Crystals of space group C2/m that contain nitrogen and their formation energy and Debye temperature

For 9 crystals of space group C2/m that contain nitrogen, we compute the formation energy and Debye temperature with SevenNet-l3i5, using SevenNet, and collect the results in the table below. The calculations leave open whether each crystal can be made. Some of them are known only on paper.

| crystal | formation energy (eV/atom) | elastic Debye temperature (K) |
|---|---|---|
| Sc3AlN4 | -1.70 | 813.2 |
| Ti7NbN8 | -1.67 | 751.2 |
| YSc4AlN6 | -1.69 | 747.6 |
| Ti4Cr3N7 | -1.18 | 614.1 |
| Zr3CN2 | -1.48 | 608.8 |
| Y6ScGaN8 | -1.49 | 555.0 |
| ZrTi2TaN4 | -1.55 | 553.3 |
| Y6GaInN8 | -1.24 | 493.7 |
| AlIn6N7 | 0.13 | 429.8 |

Crystals with a higher Debye temperature tend to have a lower formation energy. Ti4Cr3N7 does not follow this trend. Its Debye temperature is higher than that of ZrTi2TaN4 (614.1 K against 553.3 K), but its formation energy is higher (-1.18 eV/atom against -1.55 eV/atom). The 3 crystals that contain scandium have a mean Debye temperature of 705.3 K, while the others average 575.1 K. At 813.2 K, the Debye temperature of Sc3AlN4 is the highest Debye temperature in the table. The lowest Debye temperature belongs to AlIn6N7, with 429.8 K.